**Films that contain rubidium: surface energy, minimum direct gap, mean nearest-neighbour distance and ionisation energy**

The table below lists 10 films that contain rubidium with their surface energy, minimum direct gap, mean nearest-neighbour distance and ionisation energy, all calculated with PBEsol in GPAW 26.7.0.

| crystal | crystal structure | film | surface energy (J/m²) | minimum direct gap (eV) | mean nearest-neighbour distance (Å) | ionisation energy (eV) |
|---|---|---|---|---|---|---|
| Rb2TiCl6(111) | Fm-3m | 11.4 Å | 0.07 | 2.2 | 2.58 | 6.7 |
| Cs2RbI3(110) | I4/mmm | 15.1 Å | 0.07 | 3.9 | 3.69 | 5.5 |
| RbZnBr3(10-10) | P6_3/mmc | 6.4 Å | 0.09 | 3.4 | 2.75 | 5.6 |
| RbBr(001) | rock salt | 6.8 Å | 0.10 | 4.3 | 3.37 | 5.9 |
| RbBSe3(010) | P2_1/c | 18.4 Å | 0.12 | 1.7 | 2.33 | 3.8 |
| CsRb3CuIrC4(11-20) | P3m1 | 5.5 Å | 0.19 | 0.5 | 2.09 | 1.2 |
| Rb2K3Cl5(010) | C2/m | 10.7 Å | 0.20 | 4.3 | 3.20 | 5.5 |
| RbKCl2(11-20) | R-3m | 11.3 Å | 0.25 | 4.3 | 3.09 | 5.7 |
| RbLiSe(100) | P4/nmm | 6.8 Å | 0.39 | 2.0 | 2.80 | 4.0 |
| RbYCdAs2(010) | Cmc2_1 | 7.5 Å | 0.90 | 0.5 | 2.76 | 3.4 |

There is a general tendency for the mean nearest-neighbour distance to be larger in crystals whose minimum direct gap is larger. An exception appears with Rb2TiCl6(111) and RbYCdAs2(010). The mean nearest-neighbour distance of Rb2TiCl6(111) is smaller (2.58 Å, against 2.76 Å for RbYCdAs2(010)), even though Rb2TiCl6(111) has the larger minimum direct gap (2.2 eV, against 0.5 eV). Likewise, RbZnBr3(10-10) and RbLiSe(100) do not follow the tendency. With 3.4 eV, the minimum direct gap of RbZnBr3(10-10) is larger than the 2.0 eV of RbLiSe(100), but its mean nearest-neighbour distance of 2.75 Å is smaller than the 2.80 Å found for RbLiSe(100).